**Density of states near the Fermi level and maximum atomic spin moment computed for films with (0001) faces that contain cobalt**

This table holds density of states near the Fermi level and maximum atomic spin moment for 11 films with (0001) faces that contain cobalt, each obtained from PBEsol calculations run in FLEUR MaX-R8.1. Geometry relaxation was done separately, with PBE.

```
crystal       crystal structure                     film  DOS within 0.2 eV of the Fermi level (states/eV per atom)  max. spin moment of an atom (μB)
Fe4Co(0001)                R-3m                   12.3 Å                                                      0.908                              2.82
FeCoPd(0001)                  –  12 Å, Pd at the surface                                                      0.836                              2.73
FeCoPt(0001)                  –  12 Å, Pt at the surface                                                      0.762                              2.73
FeCo2(0001)               P-3m1                   18.5 Å                                                      1.215                              2.50
Co3Ir2(0001)                  –  10 Å, Ir at the surface                                                      1.100                              1.79
Co3Ir(0001)            P6_3/mmc                    8.2 Å                                                      1.351                              1.75
Co(0001)                      –  14 Å, Co at the surface                                                      0.900                              1.75
Co3Cu2(0001)                  –  10 Å, Cu at the surface                                                      0.853                              1.70
Al2Co3(0001)                  –  10 Å, Al at the surface                                                      0.884                              1.69
Co5Ag2(0001)                  –  14 Å, Ag at the surface                                                      0.769                              1.67
Co3Mo(0001)            P6_3/mmc                    8.2 Å                                                      1.155                              0.80
```

- Co3Ir(0001) has the highest density of states near the Fermi level in the table, 1.351 states/eV per atom, and FeCoPt(0001) the lowest, 0.762 states/eV per atom.
- In this set, maximum atomic spin moment shows no clear dependence on density of states near the Fermi level.
- A pair close in density of states near the Fermi level is FeCoPt(0001) and Co5Ag2(0001) (0.762 states/eV per atom, 0.769 states/eV per atom). Their maximum atomic spin moments are 2.73 μB and 1.67 μB.